Listed here are 20 crystals of two elements with their density of states near the Fermi level and Fermi velocity. These are calculated values, obtained with PBE in CP2K, not measurements. Before these calculations, the structures had been relaxed with another method, PBEsol. The mean atomic mass is given from the formula of each crystal. No calculation of the structure enters it.

```
crystal   structure  DOS within 0.2 eV of the Fermi level (states/eV per atom)  mean atomic mass (u)  mean Fermi velocity (×10⁵ m/s)
PdPt3          Pmmm                                                        1.8                172.91                            3.06
Ti3Au    Cu3Au type                                                        1.6                 85.14                            1.95
ScZr3    Cu3Au type                                                        1.4                 79.66                            3.65
ZrCu      CsCl type                                                        1.3                 77.39                            3.05
Ti2N      CdI2 type                                                        1.1                 36.58                            2.09
TiW2      CdI2 type                                                        1.1                138.52                            3.82
PtRu3          R-3m                                                        1.0                124.57                            5.23
MnFe3          Cmmm                                                        0.9                 55.62                            3.27
Hf3Nb          Pmm2                                                        0.9                157.09                            3.46
ZrHf        WC type                                                        0.9                134.86                            3.11
MnNi3    Cu3Au type                                                        0.9                 57.75                            2.65
RhRu3         P-6m2                                                        0.8                101.53                            5.50
Ti2Ag        I4/mmm                                                        0.8                 67.87                            3.13
IrRe3        I4/mmm                                                        0.7                187.71                            5.73
Mn3Ga        I4/mmm                                                        0.7                 58.63                            3.15
Fe2Co          Fmmm                                                        0.6                 56.87                            4.25
WMo3           P2/m                                                        0.6                117.92                            7.24
Al3Rh         P-6m2                                                        0.5                 45.96                            5.29
IrO2       fluorite                                                        0.5                 74.74                            4.58
LaH2       fluorite                                                        0.3                 46.98                            5.54
```

- As a rule, crystals with a higher density of states near the Fermi level have a lower Fermi velocity, though the tendency is not strict.
- PtRu3 and Mn3Ga show an exception. The density of states near the Fermi level is higher for PtRu3 (1.0 states/eV per atom, against 0.7 states/eV per atom for Mn3Ga), yet the Fermi velocity of PtRu3 is higher: 5.23 ×10⁵ m/s against 3.15 ×10⁵ m/s.
- Among these crystals the Fermi velocity is highest for WMo3 and lowest for Ti3Au, with values of 7.24 ×10⁵ m/s and 1.95 ×10⁵ m/s.